Crystals of space group I4/mmm and their densities of states near the Fermi level

We calculated densities of states near the Fermi level for 10 crystals of space group I4/mmm with LDA, using PySCF 2.15.1, and put the results in the table below. Before any of this, the crystal structures were relaxed using PBEsol. Just to be clear, the mean atomic mass comes from the formula, not from the calculations.

| crystal | DOS within 0.2 eV of the Fermi level (states/eV per atom) | mean atomic mass (u) |
|---|---|---|
| GdC2 | 0.254 | 60.4 |
| WSi2 | 0.102 | 80.0 |
| Nb2S5 | 0.450 | 49.4 |
| LiAg3 | 0.285 | 82.6 |
| Re2Si | 0.404 | 133.5 |
| LaC2 | 0.302 | 54.3 |
| Si2Sn | 0.450 | 58.3 |
| In | 0.435 | 114.8 |
| EuRh2As2 | 0.683 | 101.5 |
| MoGe2 | 0.252 | 80.4 |

The range of density of states near the Fermi level runs from 0.102 states/eV per atom for WSi2 up to 0.683 states/eV per atom for EuRh2As2. There's no obvious trend connecting mean atomic mass with density of states near the Fermi level in these data.